# Band gaps for a set of crystals that contain gallium

We report the band gaps of 9 crystals that contain gallium, calculated at the PBE level with GPAW with local orbitals. Prior to these calculations, the geometries were relaxed using PBEsol. Mean atomic masses follow directly from the chemical formulae and were not computed.

```
crystal	structure	band gap (eV)	mean atomic mass (u)
Al3Ga2As2P3	Cm	1.483	46.32
Ga2In2SbP3	Fmm2	0.411	72.97
Ga2Sb2P3Cl3	Pmm2	0.000	58.22
Ga3AsP2	Cc	1.465	57.67
Al3GaAsP3	Amm2	1.299	39.81
Al3GaO6	Cm	3.770	24.67
AlGa3O6	Cm	2.626	33.21
Ga3SbAs2	Imm2	0.159	80.13
GaInSbP	I2_12_12_1	0.367	84.32
```

In general, band gap falls as mean atomic mass rises in this set. An exception is GaInSbP, whose mean atomic mass of 84.32 u exceeds that of Ga2Sb2P3Cl3 (58.22 u), yet whose band gap (0.367 eV) is larger than that of Ga2Sb2P3Cl3 (0.000 eV).